The table below lists the lattice parameter a and lattice parameter b of 14 crystals of space group Fmm2 that contain sulfur, calculated with r2SCAN in GPAW 26.7.0.

```json
[
  {"crystal": "In4TeSe2S", "a (Å)": 6.8220, "b (Å)": 11.6158},
  {"crystal": "Ga4TeSeS2", "a (Å)": 6.2467, "b (Å)": 10.9037},
  {"crystal": "Cs4Ge3S3", "a (Å)": 8.9410, "b (Å)": 10.3848},
  {"crystal": "Ag3SBr", "a (Å)": 9.2498, "b (Å)": 9.8057},
  {"crystal": "K2HgSnTe2S2", "a (Å)": 8.4355, "b (Å)": 9.0934},
  {"crystal": "Na2HgSnTe2S2", "a (Å)": 8.3944, "b (Å)": 8.9894},
  {"crystal": "Ag2HgSnTe2S2", "a (Å)": 8.5083, "b (Å)": 8.9007},
  {"crystal": "GaAgHg2Se2S2", "a (Å)": 8.4298, "b (Å)": 8.4724},
  {"crystal": "Cu2HgSnSe2S2", "a (Å)": 8.1030, "b (Å)": 8.1161},
  {"crystal": "ZnAu2GeSe2S2", "a (Å)": 7.6637, "b (Å)": 7.9910},
  {"crystal": "ZnAg2GeSe2S2", "a (Å)": 7.6180, "b (Å)": 7.8630},
  {"crystal": "Li2ZnGeSe2S2", "a (Å)": 7.5714, "b (Å)": 7.7481},
  {"crystal": "ZnCu2GeSe2S2", "a (Å)": 7.6174, "b (Å)": 7.7276},
  {"crystal": "FeCu2SnS4", "a (Å)": 7.7074, "b (Å)": 7.7086}
]
```

Start with the extremes: the lattice parameter a is largest for Ag3SBr, at 9.2498 Å, and smallest for Ga4TeSeS2, at 6.2467 Å. The lattice parameter b does not follow the lattice parameter a in any clear way here. A series in which one element moves down its group shows the lattice parameter a increasing at every step: ZnCu2GeSe2S2 7.6174 Å, ZnAg2GeSe2S2 7.6180 Å, ZnAu2GeSe2S2 7.6637 Å. Mean lattice parameter a: 7.5090 Å for the 8 crystals that contain selenium, 8.5394 Å for all others.